We have now completed rev-vdW-DF2 calculations in Quantum ESPRESSO 7.5 for 10 crystals of space group Pmm2 that contain sulfur, and the table below gives the resulting lattice parameter a and lattice parameter b for each of them.

```
crystal,a (Å),b (Å)
ReMo3S8,3.15,12.3359
ReWMo2S8,3.16,12.3537
VWMo2S8,3.17,12.1644
NbReW2S8,3.18,12.4061
NbW2MoS8,3.21,12.2163
Nb2ReWS8,3.22,12.2355
NbReWMoS8,3.23,11.9585
Nb3MoS8,3.29,12.1932
VMo3Te6S2,3.45,13.8055
Pb4Se3S,4.32,12.2631
```

The lattice parameter a ranges from 3.15 Å for ReMo3S8 up to 4.32 Å for Pb4Se3S. The lattice parameter a and the lattice parameter b do not appear to be connected in any clear way for these crystals. If we group together the 6 crystals that contain tungsten, their mean lattice parameter a comes to 3.20 Å, while the other crystals average 3.55 Å.